This table records the distance to the site's neighbours and change in volume per atom calculated for 10 point defects in crystals that contain arsenic. Tblite 0.8.0 was used with GFN1-xTB throughout.

```
crystal      crystal structure                      defect  mean distance to neighbours (Å)  change in volume (%)
Al2Ga3As5                  R3m  Zn-doped, cell of 30 atoms                           2.5391                 0.041
Ga3AlAs4                    Pm                    16.7% Zn                           2.5313                 0.141
Ga3InAs4                 P-43m  Zn-doped, cell of 32 atoms                           2.5420                 0.283
Al2Ga3As2P3                R3m  Si-doped, cell of 30 atoms                           2.3545                 0.406
Al4Ga2As3P3               P3m1  Mg-doped, cell of 48 atoms                           2.4960                 0.441
GaAlAs2                     Cm                    11.1% Ge                           2.5668                 1.121
In5As4P                    R3m  Se-doped, cell of 30 atoms                           2.6824                 1.135
Al6As5P                     Cm  Sb-doped, cell of 24 atoms                           2.5647                 1.284
In4As3P                   Amm2                    6.25% Pb                           2.6964                 1.371
InAs               zinc blende                    12.5% Pb                           2.7556                 3.111
```

The distance to the site's neighbours tended to follow the change in volume per atom. Crystals whose change in volume per atom was larger generally showed a larger distance to the site's neighbours. One counterexample was Si-doped Al2Ga3As2P3, whose change in volume per atom of 0.406 % was larger than that of Zn-doped Al2Ga3As5, at 0.041 %. Its distance to the site's neighbours, 2.3545 Å, was nevertheless smaller than the 2.5391 Å found for Zn-doped Al2Ga3As5. In the comparison of Mg-doped Al4Ga2As3P3 with Zn-doped Ga3InAs4, the tendency was broken as well. The change in volume per atom of Mg-doped Al4Ga2As3P3 was larger than that of Zn-doped Ga3InAs4 (0.441 % against 0.283 %), but its distance to the site's neighbours was smaller (2.4960 Å against 2.5420 Å). Averaged over the 6 crystals that contain gallium, the change in volume per atom was 0.405 %. For the rest it was 1.725 %. The calculated change in volume per atom was largest for InAs with 12.5% Pb (3.111 %) and smallest for Zn-doped Al2Ga3As5 (0.041 %).